## Computed minimum direct gap, lattice parameter c and density of crystals of space group Cmc2_1 that contain oxygen

The values of minimum direct gap, lattice parameter c and density shown here for 9 crystals of space group Cmc2_1 that contain oxygen come from HSE06 calculations carried out in the unnamed code.

```
crystal   minimum direct gap (eV)  c (Å)  density (g/cm³)
LaTaO4                        5.2  5.637            7.758
Zn2GaNO2                      2.6  5.235            5.785
LuTaO4                        5.5  5.361            8.876
Ge2Sb2O                       0.7  6.668            5.131
NbBiO4                        4.0  5.680            7.249
ScTaO4                        5.1  5.208            6.333
YTaO4                         5.5  5.404            7.015
Ge2As2O                       1.7  6.259            4.698
Ge2N2O                        4.5  5.132            4.523
```

A larger minimum direct gap tends to go with a higher density, although not in every case. Comparing ScTaO4 and NbBiO4 shows an exception. The minimum direct gap is larger for ScTaO4 (5.1 eV) than for NbBiO4 (4.0 eV). The density, however, is lower for ScTaO4 (6.333 g/cm³) than for NbBiO4 (7.249 g/cm³). Likewise, Ge2N2O and Zn2GaNO2 do not follow the trend. The minimum direct gap of Ge2N2O is larger, at 4.5 eV against 2.6 eV for Zn2GaNO2, yet the density of Ge2N2O, 4.523 g/cm³, is lower than that of Zn2GaNO2, 5.785 g/cm³. Taking only the 4 crystals that contain tantalum, the mean minimum direct gap is 5.3 eV. For the others it is 2.7 eV. The series ScTaO4 5.1 eV, YTaO4 5.5 eV, LaTaO4 5.2 eV changes a single element down a group, but the minimum direct gap does not move in one direction along it.